### Computed values: band gaps of crystals of space group C2/m

The table covers 13 crystals of space group C2/m. Its columns give the band gaps, computed with PBE+D3(BJ) in CP2K. The calculations used structures already relaxed with a different method, PBE. Mean atomic mass comes from the chemical formula alone. No calculation was needed for it.

\begin{tabular}{lrr}
\hline
crystal & mean atomic mass (u) & band gap (eV) \\
\hline
Al2O3 & 20.4 & 4.48 \\
Mg2As2O7 & 28.2 & 2.93 \\
Mg3Zn2O5 & 28.4 & 2.49 \\
Ga2O3 & 37.5 & 1.91 \\
AlGaCu2O4 & 36.0 & 1.17 \\
Na4CuAuP2 & 51.8 & 0.45 \\
AgAu3S2 & 127.1 & 0.20 \\
BaSrAl8 & 44.1 & 0.00 \\
Li5In3O4 & 36.9 & 0.00 \\
Ba3Zn2As4 & 93.6 & 0.00 \\
Na6ZnSn2 & 49.0 & 0.00 \\
In3Ag5O4 & 79.0 & 0.00 \\
BaSrGa8 & 78.3 & 0.00 \\
\hline
\end{tabular}

On the whole, a crystal with a higher mean atomic mass has a smaller band gap. This is a tendency, not a law. Na4CuAuP2 and Li5In3O4 break the pattern. With 51.8 u against 36.9 u, Na4CuAuP2 has the higher mean atomic mass. Its band gap of 0.45 eV is larger than the 0.00 eV of Li5In3O4. Split the table in two. The 7 crystals that contain oxygen have a mean band gap of 1.85 eV. The others have a mean of 0.11 eV. Compare Ga2O3 and Li5In3O4. The mean atomic mass is nearly equal, 37.5 u against 36.9 u, but the band gap is not: 1.91 eV for Ga2O3, 0.00 eV for Li5In3O4.